**Density and volume per atom for a set of crystals of space group Cmmm**

The table below lists the density and volume per atom of 12 crystals of space group Cmmm, calculated with r2SCAN+rVV10 in VASP.

```
crystal    density (g/cm³)  volume per atom (Å³)
AgW3                17.175                 15.94
TiW                 12.147                 15.84
Nb3Au               11.088                 17.81
GeSnO4               6.623                 10.67
Sc2GaInN4            6.091                 11.26
AlAuH4               5.822                 10.84
ZrSi                 5.458                 18.15
Sc3InN4              5.416                 11.72
Sc3GaN4              4.939                 10.95
Mg3ZnSe4             4.749                 19.85
Sc3AlN4              4.240                 10.67
MgBeC4               2.017                 11.16
```

Of all crystals in the table, AgW3 has the highest density (17.175 g/cm³), and MgBeC4 has the lowest density (2.017 g/cm³). For these crystals, knowing the density tells you little about the volume per atom. The density of a crystal is its mean atomic mass divided by its volume per atom. Taking the mass in u and the volume in Å³, we multiply the quotient by 1.6605 to obtain g/cm³.